Results for point defects in crystals that contain tungsten: density of states near the Fermi level and distance to the site's neighbours

Calculated values of density of states near the Fermi level and distance to the site's neighbours are given below for 12 point defects in crystals that contain tungsten. All calculations were performed with PBEsol in the unnamed code.

```
crystal     crystal structure                      defect  DOS within 0.4 eV of the Fermi level (states/eV per atom)  mean distance to neighbours (Å)
Ta5W4Mo                P4/mmm  Zr-doped, cell of 40 atoms                                                        0.8                             2.81
W4MoN5                   Amm2                      25% Zr                                                        0.4                             2.27
HfWTe3S                     –               25% Ta, sheet                                                        0.5                             2.40
Ta2NbAl12W               Pmmm  Zn-doped, cell of 32 atoms                                                        0.2                             2.79
HfW2              cubic Laves  Zr-doped, cell of 24 atoms                                                        0.5                             3.17
W4Mo                     Fmmm  Hf-doped, cell of 35 atoms                                                        0.5                             2.77
W2Si3Ge                  Cmmm  Nb-doped, cell of 24 atoms                                                        0.2                             2.63
HfWO5                      Pm  Cl-doped, cell of 28 atoms                                                        0.1                             2.55
WSiC2                     R3m   B-doped, cell of 28 atoms                                                        0.4                             1.71
WMo3N4                     Cm  Zr-doped, cell of 32 atoms                                                        0.4                             2.23
WSi2                   I4/mmm  Mn-doped, cell of 27 atoms                                                        0.2                             2.61
Al10WMo                  P312  Ga-doped, cell of 48 atoms                                                        0.2                             2.79
```

Zr-doped HfW2 shows the largest distance to the site's neighbours of the table and B-doped WSiC2 the smallest. Across the table, the distance to the site's neighbours shows no clear dependence on the density of states near the Fermi level. Among the listed crystals, 3 contain silicon. Their mean distance to the site's neighbours is 2.32 Å, compared with 2.64 Å for the rest.